**Computed mean nearest-neighbour distance, density of states near the Fermi level, density and formation energy of selected crystals of space group P6_3/mmc**

Calculations were carried out with the unnamed plane-wave code at the r2SCAN+SOC level for 14 crystals of space group P6_3/mmc. The mean nearest-neighbour distance, density of states near the Fermi level, density and formation energy obtained are listed below.

```
crystal  mean nearest-neighbour distance (Å)  DOS within 0.2 eV of the Fermi level (states/eV per atom)  density (g/cm³)  formation energy (eV/atom)
LuTaN2                                 2.248                                                       0.01             13.8                       -1.72
TaMoN2                                 2.192                                                       0.25             12.2                       -0.89
Hf2GaC                                 2.429                                                       0.27             11.3                       -0.88
VRh3                                   2.640                                                       0.59             11.1                       -0.42
YTaN2                                  2.269                                                       0.03             10.3                       -1.64
ScTaN2                                 2.203                                                       0.02              9.8                       -1.87
NbMoN2                                 2.200                                                       0.27              8.6                       -0.89
GaMo2C                                 2.273                                                       0.54              8.6                       -0.15
Li2AuP                                 2.517                                                       0.08              6.6                       -0.66
ThSi                                   2.935                                                       0.27              6.4                       -0.30
Ti2GaN                                 2.252                                                       0.40              5.8                       -1.33
Ti2SiN                                 2.226                                                       0.33              4.7                       -1.32
Na2MgHg                                3.024                                                       0.46              4.3                       -0.16
Sc2GaC                                 2.474                                                       0.57              4.1                       -0.67
```

- Among the crystals listed, the mean nearest-neighbour distance is largest for Na2MgHg, at 3.024 Å, and smallest for TaMoN2, at 2.192 Å.
- The mean nearest-neighbour distance and the formation energy are found to rise together in most cases.
- A departure from this tendency is seen for LuTaN2 and TaMoN2. Although the mean nearest-neighbour distance of LuTaN2 (2.248 Å) is larger than that of TaMoN2 (2.192 Å), its formation energy is lower, at -1.72 eV/atom against -0.89 eV/atom.
- For YTaN2 relative to NbMoN2, too, the tendency is not observed. With 2.269 Å against 2.200 Å, the mean nearest-neighbour distance of YTaN2 is larger, whereas its formation energy of -1.64 eV/atom is lower than the value of -0.89 eV/atom found for NbMoN2.
- A pair with closely matching mean nearest-neighbour distances is formed by YTaN2 (2.269 Å) and GaMo2C (2.273 Å). Their formation energies are nevertheless clearly apart, at -1.64 eV/atom and -0.15 eV/atom.